## Table of minimum direct gap and effective electron mass for crystals that contain tellurium

This table holds calculated values of the minimum direct gap and effective electron mass for 15 crystals that contain tellurium. All calculations used PBE and were run in GPAW 26.7.0. Whether all of these crystals can be made is not something these calculations answer. Some of them exist only on paper.

| crystal | minimum direct gap (eV) | electron mass (mₑ) |
|---|---|---|
| Mg2Hg3Te4S (Cm) | 0.3 | 0.05 |
| MgHgTe2 (P6_3mc) | 0.3 | 0.04 |
| Cd4Te3Se (Cm) | 0.4 | 0.05 |
| GaTlTeS (Pm) | 0.5 | 0.22 |
| ZnCd2Te3 (Cm) | 0.6 | 0.06 |
| YInTe3 (Cc) | 0.6 | 0.52 |
| Cd2Pb8Te5S5 (Cm) | 0.9 | 0.27 |
| MgCd3Te4 (Amm2) | 1.0 | 0.09 |
| Mg2Zn3Te4S (Cm) | 1.5 | 0.13 |
| Li2SnTeO6 (R3) | 1.7 | 0.46 |
| Mg2TeS (P-4m2) | 1.8 | 0.25 |
| Na4TeO5 (P-1) | 2.1 | 0.44 |
| CsAlTeSe (Fmmm) | 2.3 | 0.46 |
| SnTe2O6 (Pa-3) | 3.3 | 0.50 |
| BeTe (zinc blende) | 3.6 | 0.36 |

The minimum direct gap and the effective electron mass broadly follow each other in this table: where one is larger, the other is mostly larger. Compare Mg2TeS and YInTe3: Mg2TeS has a larger minimum direct gap, 1.8 eV against 0.6 eV, and still its effective electron mass of 0.25 mₑ is smaller than the 0.52 mₑ of YInTe3. The 3 crystals that contain oxygen have a mean minimum direct gap of 2.4 eV, the others one of 1.1 eV.